Below are 7 crystals of space group P3m1 that contain arsenic. Their mean nearest-neighbour distance and elastic constant C12 were calculated using LDA as implemented in CP2K.

| crystal | mean nearest-neighbour distance (Å) | C12 (GPa) |
|---|---|---|
| Ca2AsCl | 2.7856 | 23.1 |
| Al2InBiAs2 | 2.5441 | 37.3 |
| Al2InSbAs2 | 2.5257 | 38.6 |
| AlIn2As3 | 2.5219 | 42.3 |
| Al2InAs3 | 2.4609 | 43.8 |
| ZnSnAsP | 2.4253 | 49.5 |
| InBAsP | 2.1339 | 49.7 |

Sorted by mean nearest-neighbour distance, the crystals fall in exactly the reverse order to that by elastic constant C12. At the top end, Ca2AsCl reaches a mean nearest-neighbour distance of 2.7856 Å, and at the bottom end InBAsP has 2.1339 Å.